# Crystals of space group P3m1 that contain nitrogen, calculated density, formation energy and lattice parameter a

Using SIESTA with AM05, we computed the density, formation energy and lattice parameter a of 16 crystals of space group P3m1 that contain nitrogen. The table gives the values. The mean atomic mass needed no calculation beyond the formula.

| crystal | mean atomic mass (u) | density (g/cm³) | formation energy (eV/atom) | a (Å) |
|---|---|---|---|---|
| TiTa3N2 | 103.1 | 13.296 | -1.1998 | 3.0454 |
| TiMoN2 | 43.0 | 7.393 | -1.2844 | 2.8453 |
| InAlN2 | 42.5 | 5.376 | -0.6750 | 3.3328 |
| ScGaN2 | 35.7 | 4.589 | -1.2026 | 3.3705 |
| ZrMoN2 | 53.8 | 8.199 | -1.1235 | 2.9517 |
| Co2NCl | 41.8 | 5.674 | -0.0741 | 3.1100 |
| YGaN2 | 46.7 | 5.267 | -1.0185 | 3.4889 |
| Ta3MoN2 | 111.1 | 14.315 | -0.8520 | 3.0669 |
| Al2PN | 24.7 | 2.723 | -0.6668 | 3.4700 |
| TaNbN | 96.0 | 11.992 | -1.0436 | 3.0946 |
| HfMoN2 | 75.6 | 11.720 | -1.1314 | 2.9381 |
| GaInN2 | 53.1 | 6.475 | -0.2754 | 3.3750 |
| YScInN3 | 48.5 | 6.292 | -1.3579 | 3.3325 |
| ZrHfTi2Nb2N6 | 52.9 | 8.364 | -1.7921 | 3.0945 |
| In2PN | 68.7 | 5.522 | 0.0363 | 3.8559 |
| MgGeN2 | 31.2 | 4.227 | -0.4676 | 3.2357 |

In most cases, the crystals with the higher density showed the smaller lattice parameter a. Comparing Ta3MoN2 with TiMoN2 gave an exception. Ta3MoN2 had a higher density, 14.315 g/cm³ against 7.393 g/cm³, and still a lattice parameter a that was larger, 3.0669 Å against 2.8453 Å. For the 4 crystals that contain molybdenum, the mean lattice parameter a came to 2.9505 Å, compared with 3.3171 Å for the others. In the series TiMoN2 2.8453 Å, ZrMoN2 2.9517 Å, HfMoN2 2.9381 Å, where one element moved down its group, the lattice parameter a did not change in one direction throughout.